# Effective electron mass and band gap of crystals that contain boron

7 crystals that contain boron were calculated with PBEsol in GPAW. The table gives their effective electron mass and band gap. The mean atomic mass is derived from the composition alone, not from the calculations.

```
crystal     structure  electron mass (mₑ)  band gap (eV)  mean atomic mass (u)
AlB2BiO6           C2                0.85          4.092                 35.36
AlInB6N8           Cm                0.61          1.886                 19.92
LuScB2S6          R-3                0.94          1.555                 43.39
Sr2MgB2S6        C2/m                0.80          1.506                 37.59
BAs          wurtzite                0.31          1.017                 42.87
Ge2B12C            Cm                0.30          0.603                 19.13
Al2In2BAs5         Cm                0.09          0.350                 66.90
```

As a rule, the entries with larger effective electron masses also show larger band gaps. Compare LuScB2S6 with AlB2BiO6: effective electron mass 0.94 mₑ and 0.85 mₑ, band gap 1.555 eV and 4.092 eV. Here the larger effective electron mass comes with the smaller band gap. AlB2BiO6 has the largest band gap in the table, 4.092 eV, and Al2In2BAs5 the smallest, 0.350 eV. Some of these crystals exist only on paper, and calculations of this kind do not show which of them can be made.